# Crystals of space group Cmcm that contain gold, lattice parameter b, density, volume per atom and formation energy

The table holds 9 crystals of space group Cmcm that contain gold with their lattice parameter b, density, volume per atom and formation energy, all calculated with MACE-MPA-0 using MACE.

```
crystal,b (Å),density (g/cm³),volume per atom (Å³),formation energy (eV/atom)
K2AuBi,7.88,5.5,36.76,-0.4441
RbAuSe,8.48,5.7,34.87,-0.7655
CsAuSe,9.18,5.8,38.82,-0.7966
NaAuO2,11.26,6.6,15.93,-0.8752
Au2SiP2,11.35,8.1,19.90,0.1366
Au2GeP2,11.30,8.7,20.13,-0.0200
Au2PbP2,11.55,10.1,21.72,-0.1634
Ni2AuSn,8.85,12.1,14.84,-0.1056
ThAu,11.72,13.5,26.43,-0.6144
```

The density and the lattice parameter b tend to rise together in this table, although a few rows break the pattern. Compare Ni2AuSn and Au2SiP2. The density of Ni2AuSn is higher (12.1 g/cm³ against 8.1 g/cm³), and still its lattice parameter b is smaller (8.85 Å against 11.35 Å). ThAu has the largest lattice parameter b in the table (11.72 Å), and K2AuBi has the smallest lattice parameter b (7.88 Å).